**Distance to the site's neighbours and substitution energy, computed for sulfur-doped crystals**

Calculations with PET-OMat-S in UPET 0.3.1 gave the distance to the site's neighbours and substitution energy of 9 sulfur-doped crystals shown in the table.

```
crystal     crystal structure                            defect  mean distance to neighbours (Å)  substitution energy (eV)
GaInP2                  P-4m2         S-doped, cell of 32 atoms                           2.5829                     -0.30
TaNb5As3P3                 C2         S-doped, cell of 36 atoms                           2.5782                     -0.06
Ga7Sb6As                  R3m         S-doped, cell of 42 atoms                           2.5603                     -0.31
KCdSb                  P4/nmm         S-doped, cell of 24 atoms                           2.9260                     -0.57
NaLiCl2O8                Amm2         S-doped, cell of 24 atoms                           1.4807                     -4.78
MgCr5Se8                F-43m         S-doped, cell of 28 atoms                           2.4405                     -0.27
BP                zinc blende         S-doped, cell of 54 atoms                           1.9994                      1.12
LiBrO4                      –  S-doped, sheet, cell of 24 atoms                           1.4871                     -6.34
W2C                     P-31m         S-doped, cell of 27 atoms                           2.3326                      2.56
```

Of all entries, S-doped KCdSb has the largest distance to the site's neighbours, at 2.9260 Å, and S-doped NaLiCl2O8 the smallest, at 1.4807 Å. Across the listed crystals, distance to the site's neighbours and substitution energy vary without a clear connection. All defects are neutral, and defect energies are given relative to the pure elements as the source and sink of atoms.